The table below lists the effective hole mass, shear modulus, elastic constant C11 and elastic constant C13 of 9 crystals of space group P6_3mc, all calculated with PBE in VASP 6.6.1.

```
crystal   hole mass (mₑ)  shear modulus (GPa)  C11 (GPa)  C13 (GPa)
Zn3Te2Se            0.20                 23.0       79.2       25.4
Ga2InP3             0.21                 41.3      126.0       30.6
Ga2InN3             0.23                 78.5      255.5       79.8
MgCd2S3             0.47                 17.7       79.5       38.2
GeSiC2              0.53                164.8      433.6       49.1
MgBeSe2             0.54                 24.7       86.4       32.7
Be2HgS3             0.58                 37.9      109.4       42.2
SiC                 0.61                186.1      487.2       50.4
ScGa2N3             0.63                 68.2      265.3       95.0
```

If we compare two crystals, the one with the larger effective hole mass will in most cases also have the higher elastic constant C13. MgBeSe2 and Ga2InN3 go against this. Although MgBeSe2 has the larger effective hole mass of the two (0.54 mₑ and 0.23 mₑ), its elastic constant C13 of 32.7 GPa is lower than the 79.8 GPa of Ga2InN3. Of all the crystals in the table, ScGa2N3 has the largest effective hole mass, 0.63 mₑ, and Zn3Te2Se the smallest, 0.20 mₑ.